## Crystals of space group R3m: basal-plane Drude plasma energy, lattice parameter a and density

The following table covers 9 crystals of space group R3m. The basal-plane Drude plasma energy, lattice parameter a and density given there were calculated in Quantum ESPRESSO with PBEsol.

```
crystal,basal-plane Drude plasma energy (eV),a (Å),density (g/cm³)
Ti2InN,3.58,3.0426,6.7
TiVC,4.15,2.9828,5.2
Ti2AlC,4.21,3.0322,4.1
ZrTiN2,4.31,3.3535,5.2
TaNbVC2,4.63,3.0685,9.9
TaWMoC2,4.80,3.0557,13.6
TaNbMoC2,5.25,3.0931,10.8
BaZn2Ni,5.27,4.2646,6.3
Nb2AlC,5.54,3.0837,6.5
```

In the table, Nb2AlC has the highest basal-plane Drude plasma energy and Ti2InN the lowest basal-plane Drude plasma energy, with values of 5.54 eV and 3.58 eV respectively. There is a general tendency for the basal-plane Drude plasma energy to be higher where the lattice parameter a is larger. An exception can be seen in ZrTiN2, whose lattice parameter a (3.3535 Å) is larger than that of TaWMoC2 (3.0557 Å), while its basal-plane Drude plasma energy (4.31 eV) is lower than that of TaWMoC2 (4.80 eV).